Calculations with LDA, performed in SIESTA, provide the Fermi velocity and density of the 7 crystals that contain indium shown below.

| crystal | structure | mean Fermi velocity (×10⁵ m/s) | density (g/cm³) |
|---|---|---|---|
| NaInO | P4/mmm | 5.740 | 5.38 |
| Li2InNi | F-43m | 6.990 | 5.66 |
| InCuO2 | R3m | 1.901 | 6.68 |
| InTe | NiAs type | 8.510 | 6.88 |
| InAs | rock salt | 8.563 | 7.02 |
| GaInSb2 | P4/mmm | 9.132 | 7.03 |
| InPd | CsCl type | 10.036 | 10.91 |

Among these crystals, InPd shows the highest density (10.91 g/cm³), while NaInO shows the lowest (5.38 g/cm³). In most cases, a crystal with a higher Fermi velocity than another also has the higher density of the two. Against this tendency, the density of NaInO is lower than that of InCuO2, 5.38 g/cm³ as opposed to 6.68 g/cm³, even though NaInO has the higher Fermi velocity of the two (5.740 ×10⁵ m/s as opposed to 1.901 ×10⁵ m/s).